**Calculated density, volume per atom and formation energy for crystals of two elements**

We calculated the density, volume per atom and formation energy of 14 crystals of two elements with PET-OMat-S in UPET 0.3.1. The table gives the values. The mean atomic mass was derived from the formula of each crystal rather than calculated.

```
crystal	density (g/cm³)	volume per atom (Å³)	formation energy (eV/atom)	mean atomic mass (u)
Ti5Ge3 (P6_3/mcm)	5.85	16.227	-0.70	57
In2Pt3 (P6_3/mmc)	13.92	19.439	-0.48	163
Cr4N3 (I4/mmm)	6.46	9.174	-0.41	36
FeSe2 (Pnnm)	7.13	16.587	-0.36	71
Ni2Ge (Pnma)	8.84	11.896	-0.30	63
MnB2 (P6/mmm)	5.62	7.545	-0.28	26
Ga4Au (Ccce)	8.20	19.272	-0.11	95
AuSn2 (I4/mmm)	9.92	24.237	-0.07	145
MnGe2 (I4/mcm)	7.50	14.773	-0.07	67
TaW4 (Fmmm)	18.43	16.512	-0.04	183
RbNa3 (Fm-3m)	1.32	48.512	0.04	39
Ge3Sn (P2/m)	5.17	27.027	0.05	84
SiSn3 (P6_3mc)	4.94	32.313	0.12	96
WP (P6_3/mmc)	9.89	18.035	0.28	107
```

- The density ranged from 1.32 g/cm³ for RbNa3 to 18.43 g/cm³ for TaW4, so these two crystals had the lowest and the highest density in the set.
- On the whole, the density was higher where the mean atomic mass was higher, although the tendency was not strict.
- SiSn3 did not follow this tendency. Its mean atomic mass was higher than that of Ni2Ge (96 u against 63 u), yet its density was lower, at 4.94 g/cm³ against 8.84 g/cm³.
- We traced the lower density of SiSn3 to its volume per atom of 32.313 Å³, against 11.896 Å³ for Ni2Ge. Its heavier atoms were not enough to offset this.